# Computed formation energy and minimum optical phonon frequency for a set of crystals of space group Cmmm that contain silicon

The table below lists the formation energy and minimum optical phonon frequency of 10 crystals of space group Cmmm that contain silicon, as calculated with PBEsol in VASP.

| crystal | formation energy (eV/atom) | min. optical phonon at Γ (cm⁻¹) |
|---|---|---|
| Hf3SiO8 | -3.33 | 69.48 |
| ZrSiGe2O8 | -2.37 | -66.99 |
| SiGeO4 | -2.28 | 181.53 |
| Ni5Si3 | -0.57 | -47.11 |
| TiNbSi2 | -0.50 | 64.85 |
| CoNiRu2Si4 | -0.50 | 89.16 |
| VWSi4 | -0.50 | 177.79 |
| TiVSi2 | -0.49 | 83.80 |
| W3MoSi8 | -0.49 | 118.87 |
| TiTaSi2 | -0.45 | 33.84 |

The formation energies range from -3.33 eV/atom for Hf3SiO8 to -0.45 eV/atom for TiTaSi2. The minimum optical phonon frequencies and formation energies in the table show no consistent connection.

No steady trend of the formation energy is observed on going down the group in TiVSi2 -0.49 eV/atom, TiNbSi2 -0.50 eV/atom, TiTaSi2 -0.45 eV/atom. The 3 crystals that contain oxygen have a mean formation energy of -2.66 eV/atom, against -0.50 eV/atom for the rest. Negative frequencies in the table below stand for imaginary phonon modes. A structure with such modes is not stable in the form in which it was computed.